# Calculated distance to the site's neighbours, gap between filled and empty levels and maximum atomic spin moment of point defects in crystals that contain palladium

In VASP 6.6.1, with PBEsol, the distance to the site's neighbours, gap between filled and empty levels and maximum atomic spin moment were calculated for 6 point defects in crystals that contain palladium, and the table reports the results.

\begin{tabular}{lrrrrr}
\hline
crystal & crystal structure & defect & mean distance to neighbours (Å) & gap between filled and empty levels (eV) & max. spin moment of an atom (μB) \\
\hline
Na2PdC2 & P-3m1 & Ga-doped, −2\% biaxial strain in the (0001) plane, cell of 30 atoms & 1.84 & 0.00 & 0.25 \\
PdSeO4 & C2/c & 25\% Ag & 2.14 & 0.15 & 0.38 \\
Cs2PdBr4 & P4/mmm & S-doped, cell of 28 atoms & 2.19 & 0.11 & 0.43 \\
CaPdF6 & R-3 & La-doped, cell of 32 atoms & 2.32 & 0.00 & 0.20 \\
Cs2PdCl4 & P4/mmm & In-doped, cell of 28 atoms & 2.63 & 0.27 & 0.31 \\
Cs2PdI6 & Fm-3m & Ir-doped, cell of 36 atoms & 2.67 & 0.00 & 0.19 \\
\hline
\end{tabular}

The gap between filled and empty levels and the maximum atomic spin moment tend to rise together: crystals with a larger gap between filled and empty levels mostly show a larger maximum atomic spin moment. With a gap between filled and empty levels of 0.27 eV, In-doped Cs2PdCl4 exceeds S-doped Cs2PdBr4 (0.11 eV) in this respect, yet the maximum atomic spin moment of In-doped Cs2PdCl4, 0.31 μB, is smaller than that of S-doped Cs2PdBr4, 0.43 μB.